Computed maximum gap near the Fermi level and maximum atomic spin moment for point defects in crystals that contain nitrogen

Below are 9 point defects in crystals that contain nitrogen with their maximum gap near the Fermi level and maximum atomic spin moment. All values were calculated with PBE in SIESTA. The crystal structures themselves come from an earlier relaxation with PBEsol.

| crystal | crystal structure | defect | max. gap near the Fermi level (eV) | max. spin moment of an atom (μB) |
|---|---|---|---|---|
| AlBN2 | P3m1 | N vacancy (next to 1 B), −1% biaxial strain in the (0001) plane, cell of 35 atoms | 2.587 | 0.4 |
| GaAl3N4 | P-43m | Ga vacancy, cell of 31 atoms | 2.587 | 0.6 |
| Mg2SiSnN4 | C2 | Al-doped, cell of 32 atoms | 2.230 | 0.2 |
| Hf3N4 | I-43d | N interstitial, cell of 29 atoms | 2.086 | 0.2 |
| SrHfC3N6 | R3 | La-doped, cell of 44 atoms | 3.320 | 0.2 |
| BaCSNCl | P2_1/m | 12.5% As | 1.521 | 0.5 |
| Y2AlN3 | R3 | N vacancy (next to 1 Al and 3 Y), cell of 23 atoms | 0.866 | 0.2 |
| SiGeSnN4 | Cc | In-doped, cell of 28 atoms | 1.557 | 0.2 |
| Al3BN4 | P-42m | Al vacancy (site 2 of 2), +2.4% biaxial strain in the (001) plane, cell of 31 atoms | 2.301 | 0.5 |

The maximum gap near the Fermi level ranges from 0.866 eV for the N vacancy in Y2AlN3 up to 3.320 eV for La-doped SrHfC3N6. I can't see any clear relation between maximum atomic spin moment and maximum gap near the Fermi level in this table.